## Computed band gaps for crystals that contain chlorine

For 20 crystals that contain chlorine, we calculated the band gaps with MS2, using VASP, and the results are collected in the table below. The crystal structures used here had been relaxed beforehand with a different method, PBEsol. The mean atomic mass is included for reference and is obtained from the formula alone, not from the calculations.

```json
[
  {"crystal": "KH2Cl3O (Pc)", "band gap (eV)": 3.473, "mean atomic mass (u)": 23.4},
  {"crystal": "NaCl (rock salt)", "band gap (eV)": 5.871, "mean atomic mass (u)": 29.2},
  {"crystal": "KH2BrCl2O (Pc)", "band gap (eV)": 3.124, "mean atomic mass (u)": 29.7},
  {"crystal": "AlCuNCl (R3m)", "band gap (eV)": 0.000, "mean atomic mass (u)": 35.0},
  {"crystal": "Ca2CuCl2O2 (I4/mmm)", "band gap (eV)": 0.000, "mean atomic mass (u)": 35.2},
  {"crystal": "Ca2ZnCl2O2 (I4/mmm)", "band gap (eV)": 2.195, "mean atomic mass (u)": 35.5},
  {"crystal": "CaCl2 (Pnnm)", "band gap (eV)": 6.168, "mean atomic mass (u)": 37.0},
  {"crystal": "Mn2NCl (P3m1)", "band gap (eV)": 0.000, "mean atomic mass (u)": 39.8},
  {"crystal": "Ni2NCl (P3m1)", "band gap (eV)": 0.000, "mean atomic mass (u)": 41.7},
  {"crystal": "Co2NCl (P3m1)", "band gap (eV)": 0.000, "mean atomic mass (u)": 41.8},
  {"crystal": "Cu2NCl (P3m1)", "band gap (eV)": 0.000, "mean atomic mass (u)": 44.1},
  {"crystal": "Zn2NCl (P3m1)", "band gap (eV)": 0.157, "mean atomic mass (u)": 45.1},
  {"crystal": "GaCuCl4 (Cmmm)", "band gap (eV)": 0.353, "mean atomic mass (u)": 45.8},
  {"crystal": "Na2Ge2Br3Cl3 (P-4m2)", "band gap (eV)": 0.384, "mean atomic mass (u)": 53.7},
  {"crystal": "Rb4HCl3 (Imma)", "band gap (eV)": 4.160, "mean atomic mass (u)": 56.2},
  {"crystal": "NdClO (P4/nmm)", "band gap (eV)": 0.000, "mean atomic mass (u)": 65.2},
  {"crystal": "Cs2YAgCl6 (Fm-3m)", "band gap (eV)": 4.293, "mean atomic mass (u)": 67.5},
  {"crystal": "Hf2Si2PCl (P4mm)", "band gap (eV)": 0.000, "mean atomic mass (u)": 79.9},
  {"crystal": "Ag4AsCl (R-3m)", "band gap (eV)": 0.000, "mean atomic mass (u)": 90.3},
  {"crystal": "CsPbBrCl2 (Pmn2_1)", "band gap (eV)": 3.340, "mean atomic mass (u)": 98.2}
]
```

The mean band gap is 0.026 eV among the 6 crystals that contain nitrogen and 2.383 eV among the rest. Within this table, the band gap and the mean atomic mass show no clear relation to each other.